Minimum optical phonon frequency and mean nearest-neighbour distance for crystals that contain lithium

The data cover 9 crystals that contain lithium. Their minimum optical phonon frequency and mean nearest-neighbour distance were computed in SIESTA 5.4.2 at the WC level.

| crystal | min. optical phonon at Γ (cm⁻¹) | mean nearest-neighbour distance (Å) |
|---|---|---|
| Li2HCl (R-3m) | 232 | 2.30 |
| CaLiSn (P-6m2) | 66 | 2.96 |
| Li2CN2 (I4/mmm) | 286 | 1.58 |
| CaLiGa (P-6m2) | 47 | 2.91 |
| LiAl (Fd-3m) | 280 | 2.75 |
| LiNbO3 (R-3) | 172 | 1.94 |
| LiIn (Fd-3m) | 131 | 2.96 |
| LiAlO2 (R-3m) | 269 | 1.97 |
| Li2CrSe2 (P-4m2) | 89 | 2.55 |

The mean nearest-neighbour distance mostly falls as the minimum optical phonon frequency rises. Crystals with a higher minimum optical phonon frequency usually show a smaller mean nearest-neighbour distance. LiAl and LiNbO3 form an exception. The minimum optical phonon frequency of LiAl is 280 cm⁻¹, against 172 cm⁻¹ for LiNbO3. The mean nearest-neighbour distance of LiAl is 2.75 Å, which is larger than the 1.94 Å of LiNbO3.